Computed minimum optical phonon frequency, maximum zone-centre phonon frequency without LO shift, Young's modulus and elastic constant C11 for a set of crystals that contain copper

This table collects the calculated minimum optical phonon frequency, maximum zone-centre phonon frequency without LO shift, Young's modulus and elastic constant C11 of 8 crystals that contain copper. SevenNet serves for all calculations, which use SevenNet-0.

```
crystal    structure  min. optical phonon at Γ (cm⁻¹)  max. phonon at Γ, no LO shift (cm⁻¹)  Young's modulus (GPa)  C11 (GPa)
Nb2Cu3Ag        P3m1                             43.7                                221.66                   43.2      122.9
Co2NiCu        P-6m2                             80.9                                290.25                  178.4      337.0
Al3CuPt         P3m1                             86.7                                324.59                   76.5      166.5
Al4Ni3Cu      P4/mmm                             56.3                                328.39                   91.6      174.2
Al2CuAg          R3m                             73.0                                383.93                   83.5      136.2
Zn3Cu2O5         R3m                             41.8                                477.74                   73.5      182.3
Sr2CuAsO6      Fm-3m                            -79.8                                656.18                  135.4      156.3
ScInCu2O4       P312                             33.7                                705.92                   88.6      170.4
```

A higher minimum optical phonon frequency mostly goes with a lower maximum zone-centre phonon frequency without LO shift in this set. Compared with Nb2Cu3Ag, Al3CuPt has a higher minimum optical phonon frequency (86.7 cm⁻¹ against 43.7 cm⁻¹), yet a higher maximum zone-centre phonon frequency without LO shift (324.59 cm⁻¹ against 221.66 cm⁻¹), contrary to the trend. The highest minimum optical phonon frequency belongs to Al3CuPt (86.7 cm⁻¹) and the lowest minimum optical phonon frequency to Sr2CuAsO6 (-79.8 cm⁻¹). Negative values in the table stand for imaginary frequencies. Where one appears, the structure does not remain stable in this form.